For 10 lithium-doped crystals, we calculated the substitution energy and distance to the site's neighbours with r2SCAN+rVV10 in the unnamed code, and the results are listed in the table.

```
crystal     crystal structure                      defect  substitution energy (eV)  mean distance to neighbours (Å)
GeO2                   rutile  Li-doped, cell of 24 atoms                      6.41                            1.959
SiC                      P3m1  Li-doped, cell of 70 atoms                      5.59                            2.084
TiN                 rock salt  Li-doped, cell of 32 atoms                      1.49                            2.124
Fe                        bcc  Li-doped, cell of 32 atoms                      1.10                            2.458
Pd2Si                   P-62m  Li-doped, cell of 27 atoms                      0.54                            2.512
HfS2                CdI2 type  Li-doped, cell of 27 atoms                      6.21                            2.605
SnS2                CdI2 type  Li-doped, cell of 27 atoms                      2.69                            2.606
Ge2Sb2Te5               P-3m1  Li-doped, cell of 36 atoms                     −1.45                            2.768
Pb6Te2Se3S               P3m1  Li-doped, cell of 36 atoms                     −0.35                            2.974
Sb2Te3                   R-3m  Li-doped, cell of 35 atoms                     −0.99                            3.024
```

The substitution energy runs from −1.45 eV for Li-doped Ge2Sb2Te5 up to 6.41 eV for Li-doped GeO2. Compare distance to the site's neighbours and substitution energy and you find that the larger the distance to the site's neighbours, the lower the substitution energy, in most but not all cases. A counterexample is Li-doped HfS2, which has a larger distance to the site's neighbours than Li-doped TiN (2.605 Å against 2.124 Å) and still a substitution energy that is higher (6.21 eV against 1.49 eV). Li-doped SnS2 and Li-doped Fe form another exception. Li-doped SnS2 has the larger distance to the site's neighbours (2.606 Å against 2.458 Å), yet its substitution energy is higher, with 2.69 eV compared with 1.10 eV for Li-doped Fe. Among the crystals that contain tellurium, of which there are 3, the substitution energy averages −0.93 eV. The rest of the table averages 3.43 eV.

The defect energies assume neutral defects and atoms exchanged with the pure elements.